This screening covered 17 films with (110) faces. Their density of states near the Fermi level and surface energy were computed with PBE in CP2K and are collected in the table.

| crystal | crystal structure | film | DOS within 0.2 eV of the Fermi level (states/eV per atom) | surface energy (J/m²) |
|---|---|---|---|---|
| HfC(110) | rock salt | 4.9 Å | 0.5 | 3.8 |
| TiRu(110) | CsCl type | 6.5 Å | 0.8 | 2.6 |
| AlRu(110) | CsCl type | 8.4 Å | 0.9 | 2.2 |
| TaNb3(110) | Fm-3m | 4.7 Å | 1.4 | 2.2 |
| AlGaCoRu(110) | P4mm | 4.2 Å | 1.5 | 2.0 |
| VSiGe(110) | F222 | 8.2 Å | 0.8 | 1.9 |
| VAl(110) | P4/mmm | 15.1 Å | 0.7 | 1.8 |
| Al3CoNiPt(110) | P4mm | 6.1 Å | 0.6 | 1.7 |
| CdCo2Si(110) | P4/mmm | 3.9 Å | 2.0 | 1.7 |
| ZrHfZn2(110) | P4mm | 6.5 Å | 1.1 | 1.5 |
| InN(110) | rock salt | 8.2 Å | 0.3 | 1.4 |
| AuPd(110) | P4/nmm | 8.1 Å | 1.0 | 1.3 |
| PdPtSi(110) | half-Heusler | 10.1 Å | 0.4 | 1.2 |
| ScAg(110) | CsCl type | 7.2 Å | 1.2 | 1.1 |
| Y2ZnPt(110) | P4/mmm | 10.1 Å | 0.8 | 1.1 |
| Ni3Sn4(110) | C2/m | 7.8 Å | 0.7 | 1.0 |
| Li2AgSn(110) | Heusler | 6.9 Å | 0.4 | 0.6 |

The highest density of states near the Fermi level in the table, 2.0 states/eV per atom, is found for CdCo2Si(110). At the other end, InN(110) has the lowest density of states near the Fermi level, 0.3 states/eV per atom. Across the table, the density of states near the Fermi level does not follow the surface energy in any obvious way. The 3 crystals that contain cobalt have a mean density of states near the Fermi level of 1.4 states/eV per atom, compared with 0.8 states/eV per atom for the rest.